Using revPBE in GPAW, we calculated the density of states near the Fermi level and maximum atomic spin moment of 6 crystals that contain sulfur, which the table below summarizes. The calculations start from structures previously relaxed with PBE+D3(BJ). Unlike the other columns, the mean atomic mass is derived from the formula rather than calculated.

```
crystal    structure  DOS within 0.2 eV of the Fermi level (states/eV per atom)  mean atomic mass (u)  max. spin moment of an atom (μB)
Re2TeS3         P3m1                                                       0.81                 99.37                              0.00
VReSe2S2       P-6m2                                                       0.74                 76.54                              0.58
VWSe2S2        P-6m2                                                       0.26                 76.14                              0.68
VSn2Se3S3       P3m1                                                       0.37                 69.05                              1.31
VReSeS3         P3m1                                                       0.70                 68.72                              0.53
TiMoTeS3        P3m1                                                       0.61                 61.27                              0.19
```

Of the crystals in the table, VSn2Se3S3 has the largest maximum atomic spin moment (1.31 μB) and Re2TeS3 the smallest maximum atomic spin moment (0.00 μB). The density of states near the Fermi level mostly decreases as the maximum atomic spin moment increases. VReSe2S2 departs from this trend. Its maximum atomic spin moment is larger than that of TiMoTeS3 (0.58 μB against 0.19 μB), yet its density of states near the Fermi level is higher (0.74 states/eV per atom against 0.61 states/eV per atom).